18 crystals that contain platinum with their electron–phonon coupling constant and c-axis product of resistivity and mean free path, calculated with PBEsol in the unnamed code.

\begin{tabular}{lrrr}
\hline
crystal & structure & electron–phonon coupling λ & c-axis product of resistivity and mean free path (×10⁻¹⁶ Ω m²) \\
\hline
CuPt3 & P4/mmm & 0.418 & 6.1 \\
PtSb & NiAs type & 0.615 & 11.3 \\
Pt2SiGe & P4mm & 0.205 & 21.7 \\
Al3Ni2Pt & P4/mmm & 0.560 & 9.8 \\
ZrPtRuSi2 & I-4m2 & 0.401 & 9.2 \\
Cu2Pt & CdI2 type & 0.132 & 10.6 \\
AgPt & I4\_1/amd & 0.165 & 11.7 \\
PtRu & P4/nmm & 0.438 & 9.7 \\
PdPtGe & I-4m2 & 0.249 & 6.6 \\
Pt3Mo & I4/mmm & 0.324 & 14.0 \\
PdPt & P4/mmm & 0.398 & 4.2 \\
PtRh & I4\_1/amd & 0.434 & 4.4 \\
CuPt3 & I4/mmm & 0.458 & 9.5 \\
TiAl2Pt & P4/mmm & 0.292 & 18.2 \\
Pt4Mo & I4/m & 0.301 & 12.0 \\
SrPtAs & P6\_3/mmc & 0.843 & 71.9 \\
Ag2Pt & CdI2 type & 0.159 & 14.2 \\
PdPt2 & I4/mmm & 0.422 & 4.1 \\
\hline
\end{tabular}

SrPtAs tops the table in electron–phonon coupling constant with 0.843, and Cu2Pt comes last with 0.132. Electron–phonon coupling constant and c-axis product of resistivity and mean free path show no clear relation in this table.